### Crystals of space group Cm that contain sulfur: mean nearest-neighbour distance, band gap and density

Listed below are 13 crystals of space group Cm that contain sulfur with their mean nearest-neighbour distance, band gap and density, as computed with r2SCAN in the unnamed code.

| crystal | mean nearest-neighbour distance (Å) | band gap (eV) | density (g/cm³) |
|---|---|---|---|
| Tl3AsSe2S | 2.65 | 0.98 | 7.08 |
| Ga2In2Te5S | 2.60 | 0.23 | 5.23 |
| Mg2TeS | 2.55 | 2.55 | 3.12 |
| ZnHg3Te2S2 | 2.55 | 0.00 | 7.15 |
| MgCdSeS | 2.52 | 2.10 | 4.00 |
| Zn2Cd4Se5S | 2.50 | 1.30 | 5.33 |
| Ti4TeSe2S5 | 2.45 | 0.00 | 4.08 |
| CaMg2ZnCd2S6 | 2.45 | 2.64 | 3.25 |
| Mg3Zn2HgSe2S4 | 2.43 | 1.79 | 4.12 |
| Zn3Ga3Sb2AsS3 | 2.41 | 0.65 | 4.86 |
| Cu2HgGeTeSeS2 | 2.38 | 0.17 | 6.11 |
| Zn5Se2S3 | 2.36 | 2.24 | 4.64 |
| ZnCu2SiSeS3 | 2.23 | 1.44 | 4.41 |

The 4 crystals that contain magnesium have a mean band gap of 2.27 eV, the others a mean of 0.78 eV. Crystals with a larger band gap generally have a lower density. Zn2Cd4Se5S and Ti4TeSe2S5 are one exception. Zn2Cd4Se5S has the larger band gap of the two, 1.30 eV compared with 0.00 eV, while its density, 5.33 g/cm³, is higher than that of Ti4TeSe2S5, 4.08 g/cm³.